This data set lists the phonon-limited resistivity at 300 K, c-axis Drude plasma energy and c-axis product of resistivity and mean free path of 10 crystals that contain germanium, all calculated with r2SCAN in the unnamed plane-wave code.

```
crystal     structure  resistivity from phonons at 300 K (μΩ cm)  c-axis Drude plasma energy (eV)  c-axis product of resistivity and mean free path (×10⁻¹⁶ Ω m²)
SrCuAuGe2       I-4m2                                       17.3                             6.70                                                           10.76
SrPd2Ge2       I4/mmm                                       31.4                             5.58                                                           12.36
LaRu2Ge2       I4/mmm                                       19.4                             5.28                                                           10.42
WGe           WC type                                       13.8                             4.67                                                           14.58
SrRhGe3          I4mm                                       27.8                             4.66                                                           14.74
SrPdGe3          I4mm                                       21.4                             4.14                                                           21.06
Ni2Pt2SiGe       P4mm                                       10.6                             3.24                                                           36.57
V2GeC             R3m                                       27.1                             3.20                                                           16.06
TiMoGe2          P4mm                                       17.7                             2.81                                                           36.91
ZrTaV2Ge2        P4mm                                       26.7                             2.35                                                           37.02
```

Crystals with a larger c-axis product of resistivity and mean free path mostly have a lower c-axis Drude plasma energy, though not in every case. Compare SrCuAuGe2 with LaRu2Ge2. Although SrCuAuGe2 has the larger c-axis product of resistivity and mean free path (10.76 ×10⁻¹⁶ Ω m², against 10.42 ×10⁻¹⁶ Ω m² for LaRu2Ge2), its c-axis Drude plasma energy of 6.70 eV is higher than the 5.28 eV of LaRu2Ge2. The c-axis Drude plasma energy ranges from 2.35 eV for ZrTaV2Ge2 to 6.70 eV for SrCuAuGe2.